None of the numbers in this table were measured. They are the densities of states near the Fermi level of 17 crystals of space group P3m1, computed with RPBE in GPAW. Before these calculations, each structure was relaxed with another method, PBE. The mean atomic mass in the table is not a result of the calculations. It follows directly from the chemical formula.

```
crystal     mean atomic mass (u)  DOS within 0.2 eV of the Fermi level (states/eV per atom)
GaInAsN                     68.4                                                      0.295
Al3CuPt                     67.9                                                      0.204
NiPtAsI                    113.9                                                      0.621
Ga2PN                       46.1                                                      0.075
Hf5TaC4                    112.1                                                      0.501
SiPb3Se                    145.7                                                      0.335
Ga2AsN                      57.1                                                      0.135
HfMoC                       95.5                                                      0.632
GePb3C2                    119.7                                                      0.240
LaTiO3                      47.0                                                      0.456
ZrSi3Ge2C2                  43.1                                                      0.309
Ge2Pb5C3                   121.7                                                      0.247
Si3GeC2                     30.2                                                      0.248
WMoN2                       77.0                                                      0.354
ZnCo3Si5                    42.5                                                      0.485
TiTaW2N4                    81.6                                                      0.496
Ti5TaC4                     46.8                                                      0.497
```

Knowing the density of states near the Fermi level of a crystal here tells us little about its mean atomic mass. The 3 crystals that contain gallium have a mean density of states near the Fermi level of 0.168 states/eV per atom, while the rest average 0.402 states/eV per atom.

One limitation applies throughout: calculations like these do not establish that each crystal can be made, and some are purely hypothetical.